## Computed effective electron mass and band gap for crystals of space group P-3m1

What follows is a set of 6 crystals of space group P-3m1, with the effective electron mass and band gap of each worked out by calculation with PBE+D3(BJ) in CP2K 2026.2.

```
crystal  electron mass (mₑ)  band gap (eV)
Bi2O3                   0.2           0.95
RbAgCl2                 0.4           2.44
RbAgBr2                 0.3           2.07
La2O3                   1.0           3.84
RbAgI2                  0.2           2.10
Cs5RbF6                 0.7           5.40
```

Where the band gap is larger, the effective electron mass is usually larger as well. One pair that breaks the pattern is RbAgI2 and RbAgBr2. Although RbAgI2 has a larger band gap (2.10 eV, compared with 2.07 eV for RbAgBr2), its effective electron mass is smaller (0.2 mₑ, compared with 0.3 mₑ). Swapping one element for those below it in its group does not change the band gap in one direction: RbAgCl2 2.44 eV, RbAgBr2 2.07 eV, RbAgI2 2.10 eV. Cs5RbF6 has the largest band gap in the table, 5.40 eV, and Bi2O3 the smallest band gap, 0.95 eV.